For 6 crystals of two elements I calculated the band gaps with optB88-vdW in SIESTA 5.4.2. The results are in the table that follows. Before these calculations, all structures had been relaxed with HSE06. I derived the mean atomic mass from each formula. It is not an output of the calculations.

| crystal | band gap (eV) | mean atomic mass (u) |
|---|---|---|
| RuSi (P2_13) | 0.2 | 65 |
| SiO2 (I-42d) | 6.1 | 20 |
| ZnSe (R3m) | 1.3 | 72 |
| GeO2 (I-42d) | 3.9 | 35 |
| BiO2 (C2/c) | 1.3 | 80 |
| CdP2 (Pna2_1) | 1.5 | 58 |

Mean atomic mass and band gap broadly move in opposite directions. Most crystals with a higher mean atomic mass have a smaller band gap. One exception is BiO2: its mean atomic mass is higher than that of RuSi (80 u against 65 u), yet its band gap is larger (1.3 eV against 0.2 eV). SiO2 has the largest band gap in the table, at 6.1 eV, and RuSi the smallest band gap, at 0.2 eV.